### Crystals that contain cobalt: density and formation energy

For 11 crystals that contain cobalt we ran r2SCAN calculations in VASP. The table shows the resulting density and formation energy.

```json
[
  {"crystal": "Mg2Co3Ni3C2", "structure": "P-4m2", "density (g/cm³)": 6.658, "formation energy (eV/atom)": -0.046},
  {"crystal": "CoNiRu2Si8", "structure": "Cm", "density (g/cm³)": 5.564, "formation energy (eV/atom)": -0.405},
  {"crystal": "CoNi3Si4", "structure": "Pmc2_1", "density (g/cm³)": 6.114, "formation energy (eV/atom)": -0.476},
  {"crystal": "Co2RuSi6", "structure": "P-3m1", "density (g/cm³)": 5.394, "formation energy (eV/atom)": -0.363},
  {"crystal": "Co2PtRuSi8", "structure": "Pmmm", "density (g/cm³)": 6.391, "formation energy (eV/atom)": -0.401},
  {"crystal": "CoNi2Si6", "structure": "P-3m1", "density (g/cm³)": 5.009, "formation energy (eV/atom)": -0.410},
  {"crystal": "CoSe2", "structure": "Pa-3", "density (g/cm³)": 7.382, "formation energy (eV/atom)": -0.265},
  {"crystal": "AlCo3C", "structure": "Pm-3m", "density (g/cm³)": 7.139, "formation energy (eV/atom)": -0.120},
  {"crystal": "CoAu3Sn4", "structure": "P2/m", "density (g/cm³)": 11.014, "formation energy (eV/atom)": -0.077},
  {"crystal": "MnInCo2", "structure": "Heusler", "density (g/cm³)": 8.819, "formation energy (eV/atom)": -0.004},
  {"crystal": "CoNi4PdSi12", "structure": "Cmmm", "density (g/cm³)": 5.101, "formation energy (eV/atom)": -0.336}
]
```

Crystals with a higher density tend to have a higher formation energy as well, though not in every case. The tendency does not hold for CoNi3Si4 and CoNi4PdSi12. The density of CoNi3Si4 is 6.114 g/cm³ and that of CoNi4PdSi12 is 5.101 g/cm³, but the formation energy of CoNi3Si4 (-0.476 eV/atom) is lower than that of CoNi4PdSi12 (-0.336 eV/atom). Likewise, CoSe2 and Mg2Co3Ni3C2 do not follow the pattern. Although the density of CoSe2 (7.382 g/cm³) is higher than that of Mg2Co3Ni3C2 (6.658 g/cm³), the formation energy of CoSe2 (-0.265 eV/atom) is lower than that of Mg2Co3Ni3C2 (-0.046 eV/atom). Keep in mind that not every crystal listed here has necessarily been made. Some are known only from calculations, and these calculations cannot show whether they can be made.